Crystals that contain hafnium: minimum direct gaps

For 11 crystals that contain hafnium, the table gives minimum direct gaps as calculated with WC in Quantum ESPRESSO. All structures come from an earlier relaxation with r2SCAN, a different method. Unlike the other columns, the mean atomic mass comes from the formula, not from the calculations.

```
crystal	structure	mean atomic mass (u)	minimum direct gap (eV)
HfGeO4	P6_3mc	53	4.65
ZrHfO4	Pc	56	4.25
ZrHfGe2O8	Cm	45	4.05
KHf2BiO6	Amm2	70	3.88
BaSrHf2O6	P4/mmm	68	3.87
NaLiHf4Bi2O12	Pm	68	3.62
ZrHfO4	R-3m	56	3.60
ZrHfTi2O8	Cm	41	3.45
KLaHf2O6	Fm-3m	63	2.93
Ca3HfTiO7	I4mm	38	2.09
Zr3HfS8	P-4m2	59	0.80
```

Comparing the minimum direct gap with the mean atomic mass row by row gives no clear pattern. With 4.65 eV, HfGeO4 has the largest minimum direct gap in the table, while Zr3HfS8 has the smallest, 0.80 eV.